The following distance to the site's neighbours and change in volume per atom of 19 point defects in crystals that contain oxygen were calculated with SevenNet at the SevenNet-0+D3(BJ) level.

```
crystal	crystal structure	defect	mean distance to neighbours (Å)	change in volume (%)
Ga3PO7	R3m	N-doped, cell of 33 atoms	1.6450	0.76
Ca2SnO4	Pbam	H-doped, cell of 56 atoms	2.0335	0.08
Li2MnO3	C2/m	P-doped, cell of 36 atoms	2.2628	2.67
LiTaO3	R3c	12.5% Hf	2.0717	0.63
Y2O3	Ia-3	Ba-doped, cell of 40 atoms	2.5967	2.55
HfSiO4	I4_1/amd	Br-doped, cell of 36 atoms	2.4509	3.88
ZrHf3O8	Amm2	Nb-doped, cell of 24 atoms	1.9737	-0.48
Sc2TaNbO8	Immm	12.5% N	2.1453	2.09
SiO2	rutile	6.25% Se	1.9308	2.77
Mg2ZnO3	Immm	H-doped, cell of 30 atoms	2.1452	0.98
SbOF	Pnma	Se-doped, cell of 24 atoms	2.5352	5.44
MgVO2	C2/m	Y-doped, cell of 32 atoms	2.2453	4.07
TiGeO4	Cmmm	6.25% N	1.9065	1.33
HfO2	CdI2 type	As-doped, cell of 27 atoms	2.6398	6.54
HfGeSn2O8	Cmm2	Sb-doped, cell of 24 atoms	2.0838	1.10
BaSrTi2O6	Imm2	Zr-doped, cell of 40 atoms	2.0876	2.64
Sr3Ti2O7	I4/mmm	Ta-doped, cell of 24 atoms	1.9884	2.22
MgZn2CdO4	R3m	6.25% N, +0.75% biaxial strain in the (0001) plane	1.9830	-0.22
CrO3	Ama2	16.7% N	1.5458	-1.33
```

In general, the distance to the site's neighbours is larger where the change in volume per atom is larger. SiO2 with 6.25% Se and H-doped Mg2ZnO3 go against this tendency: SiO2 with 6.25% Se has the larger change in volume per atom (2.77 % against 0.98 %), yet its distance to the site's neighbours is smaller (1.9308 Å against 2.1452 Å). TiGeO4 with 6.25% N is also an exception: its change in volume per atom of 1.33 % is larger than the 0.08 % of H-doped Ca2SnO4, yet its distance to the site's neighbours of 1.9065 Å is smaller than that of H-doped Ca2SnO4 (2.0335 Å). The change in volume per atom of As-doped HfO2, 6.54 %, is the largest change in volume per atom listed, while that of CrO3 with 16.7% N, −1.33 %, is the smallest change in volume per atom.